Electron affinity and minimum direct gap of films that contain arsenic

Here are 14 films that contain arsenic. For each I give the electron affinity and minimum direct gap as I calculated them at the MS2 level with VASP. I should mention that the geometries were relaxed beforehand with PBEsol.

```
crystal,crystal structure,film,electron affinity (eV),minimum direct gap (eV)
Al3In2As5(100),Imm2,6.2 Å,4.852,0.8
AlIn4AsP4(11-20),R3m,6.2 Å,4.706,0.8
In3SbAsP(11-20),P3m1,6.5 Å,4.596,0.6
AlAs(110),zinc blende,10.0 Å,4.587,1.5
Ge15As2N18(0001),–,"8 Å, As at the surface",4.530,1.2
Al6SbAs3P2(010),Cm,18.1 Å,4.402,1.4
Al2In3As4N(010),R3m,8.1 Å,4.359,0.9
CdGeAs2(110),I-42d,4.2 Å,4.347,1.1
Al5As4P(100),I-4m2,8.0 Å,4.279,1.9
Al2GaIn3As3P3(010),Cm,18.4 Å,4.106,1.7
AlIn2SbAs2(11-20),P3m1,8.7 Å,3.963,1.2
Al2SbAs(11-20),P3m1,10.4 Å,3.952,1.5
AlBBiAs(11-20),R3m,3.9 Å,3.762,1.5
AlGa4AsP4(100),Imm2,3.9 Å,3.660,2.0
```

As far as I can see, minimum direct gap tends to drop as electron affinity rises in this set. Compare AlAs(110) with CdGeAs2(110). The electron affinity of AlAs(110) is 4.587 eV, that of CdGeAs2(110) 4.347 eV, but the minimum direct gap of AlAs(110), 1.5 eV, is larger than that of CdGeAs2(110), 1.1 eV. Al5As4P(100) and Al2SbAs(11-20) likewise do not fit. Although the electron affinity of Al5As4P(100) is larger (4.279 eV versus 3.952 eV), Al5As4P(100) has a minimum direct gap of 1.9 eV, which is larger than the 1.5 eV I got for Al2SbAs(11-20). Although In3SbAsP(11-20) and AlAs(110) are about level in electron affinity, at 4.596 eV and 4.587 eV, they are well apart in minimum direct gap, at 0.6 eV and 1.5 eV.